For 10 crystals that contain nitrogen, the minimum direct gaps were calculated with vdW-DF-cx, using SIESTA 5.4.2, and are listed in the table. These calculations start from structures that had already been relaxed with rev-vdW-DF2. The mean atomic mass comes from the formula of each crystal rather than from the calculations.

```
crystal,minimum direct gap (eV),mean atomic mass (u)
AlB3N4 (Pm),3.5,14.43
AlBN2 (C2/m),3.1,16.45
B8PN7 (Fmm2),2.2,13.47
B8AsN7 (Fmm2),2.1,16.22
B8SbN7 (Fmm2),1.4,19.14
Al3InB2N6 (P3m1),1.1,25.12
Al2PN (P-6m2),0.8,24.74
GaB3P2N2 (Pmm2),0.6,24.01
Sc3B5N8 (Pmm2),0.5,18.81
In3B5N8 (Pmm2),0.4,31.91
```

In most cases, a crystal whose minimum direct gap is larger has a lower mean atomic mass. One exception is Al3InB2N6. Its minimum direct gap of 1.1 eV is larger than the 0.5 eV of Sc3B5N8, but its mean atomic mass, 25.12 u, is higher than that of Sc3B5N8, 18.81 u.

The minimum direct gap ranges from 0.4 eV for In3B5N8 to 3.5 eV for AlB3N4. The minimum direct gap drops steadily as one element is replaced by the next heavier member of its group (B8PN7 2.2 eV, B8AsN7 2.1 eV, B8SbN7 1.4 eV).